**Calculated defect formation energy, maximum shift of a host atom and outward shift of the neighbours across point defects in crystals that contain niobium**

Covered here: 8 point defects in crystals that contain niobium, each with its defect formation energy, maximum shift of a host atom and outward shift of the neighbours as calculated by PET-OMat-S in UPET 0.3.1.

| crystal | crystal structure | defect | defect formation energy (eV) | max. shift of a host atom (Å) | mean outward shift of neighbours (Å) |
|---|---|---|---|---|---|
| Nb2FePtSn2 | I-42d | Nb vacancy, cell of 23 atoms | 2.3 | 0.251 | -0.018 |
| Nb | bcc | Nb vacancy, cell of 31 atoms | 2.6 | 0.096 | -0.096 |
| Nb2AsP | Imm2 | As-on-Nb antisite (next to 2 As and 4 P), cell of 36 atoms | 3.1 | 0.115 | 0.051 |
| TaNb2N3 | P-62m | Nb-on-Ta antisite, cell of 36 atoms | 0.1 | 0.017 | 0.017 |
| Lu2TaNbO8 | P2 | Nb-on-Lu antisite (site 2 of 2), cell of 24 atoms | 5.4 | 0.203 | -0.031 |
| Ti2NbAl9 | C2/m | Nb-on-Ti antisite, cell of 36 atoms | -0.1 | 0.019 | 0.014 |
| Ta2NbRu3 | P4/mmm | Ta vacancy, cell of 23 atoms | 1.7 | 0.095 | -0.015 |
| NbAlCo2 | P4/mmm | Al-on-Nb antisite, cell of 32 atoms | -0.3 | 0.047 | -0.029 |

As a rule, though not always, the entries with a larger maximum shift of a host atom also show a higher defect formation energy. For the Nb vacancy in Nb2FePtSn2 (maximum shift of a host atom 0.251 Å, defect formation energy 2.3 eV) and the As-on-Nb antisite in Nb2AsP (maximum shift of a host atom 0.115 Å, defect formation energy 3.1 eV), the tendency fails: the larger maximum shift of a host atom belongs to the Nb vacancy in Nb2FePtSn2, yet its defect formation energy is lower. The comparison of the Al-on-Nb antisite in NbAlCo2 with the Nb-on-Ta antisite in TaNb2N3 runs against the tendency too: maximum shift of a host atom is 0.047 Å for the Al-on-Nb antisite in NbAlCo2 and 0.017 Å for the Nb-on-Ta antisite in TaNb2N3, so the Al-on-Nb antisite in NbAlCo2 has the larger maximum shift of a host atom, but defect formation energy is -0.3 eV for the Al-on-Nb antisite in NbAlCo2 and 0.1 eV for the Nb-on-Ta antisite in TaNb2N3, which makes it lower for the Al-on-Nb antisite in NbAlCo2. The Nb vacancy in Nb2FePtSn2 has the largest maximum shift of a host atom in the table, at 0.251 Å, and the Nb-on-Ta antisite in TaNb2N3 the smallest, at 0.017 Å.

Neutral defects only, with energies for atoms exchanged with the pure elements.